**Calculated minimum direct gaps of crystals with the cubic perovskite structure that contain fluorine**

Calculations with HSE06 in VASP supply the minimum direct gaps of 9 crystals with the cubic perovskite structure that contain fluorine, and these values make up the table below. All structures entered the calculations in the form obtained from an earlier relaxation with PBEsol. The mean atomic mass requires no calculation of the kind described above, since it is fixed by the formula.

| crystal | mean atomic mass (u) | minimum direct gap (eV) |
|---|---|---|
| CsPbF3 | 79.42 | 3.76 |
| CsCdF3 | 60.46 | 6.77 |
| CsHgF3 | 78.10 | 4.85 |
| KCdF3 | 41.70 | 7.05 |
| KMgF3 | 24.08 | 9.83 |
| CsCaF3 | 46.00 | 9.32 |
| KZnF3 | 32.29 | 8.01 |
| KCaF3 | 27.23 | 8.55 |
| CsSrF3 | 55.50 | 8.46 |

Among these crystals, KMgF3 has the largest minimum direct gap and CsPbF3 the smallest. A general tendency may be observed here: the larger the minimum direct gap, the lower, as a rule, the mean atomic mass. One exception is CsCaF3. Its minimum direct gap of 9.32 eV exceeds the 8.01 eV of KZnF3, while its mean atomic mass, at 46.00 u, is higher than that of KZnF3, at 32.29 u.